# Crystals of space group R-3: longitudinal speed of sound and heat capacity at 300 K

The table below gives the longitudinal speed of sound and heat capacity at 300 K of 10 crystals of space group R-3. All values come from PET-OMAD-S calculations carried out in UPET 0.3.1.

```
crystal   longitudinal speed of sound (km/s)  isobaric heat capacity at 300 K (J/(K·mol of atoms))
MgSnB2O6                                7.63                                                    16
MgSiS3                                  7.15                                                    22
CaSnB2O6                                6.95                                                    16
MgCdC2O6                                6.41                                                    16
MgTiS3                                  6.29                                                    23
ZrCdO3                                  5.67                                                    21
Pd3PtAs8                                4.89                                                    24
MgGeSe3                                 4.25                                                    24
Pd2PtTe6                                3.60                                                    25
CdSnF6                                  2.74                                                    22
```

A mean heat capacity at 300 K of 17 J/(K·mol of atoms) characterizes the 4 crystals that contain oxygen, compared with 23 J/(K·mol of atoms) for the others. As a rule, though not without exception, the crystals with the higher heat capacity at 300 K show the lower longitudinal speed of sound.

Compare Pd3PtAs8 with CdSnF6. The heat capacity at 300 K of Pd3PtAs8 is higher (24 J/(K·mol of atoms) against 22 J/(K·mol of atoms)), while its longitudinal speed of sound is higher (4.89 km/s against 2.74 km/s). Likewise, MgSiS3 reaches a higher heat capacity at 300 K than MgCdC2O6 (22 J/(K·mol of atoms) versus 16 J/(K·mol of atoms)) and still has a higher longitudinal speed of sound, with 7.15 km/s against 6.41 km/s. Such calculations do not establish that all of these crystals can be made, and some of them have so far appeared only on paper.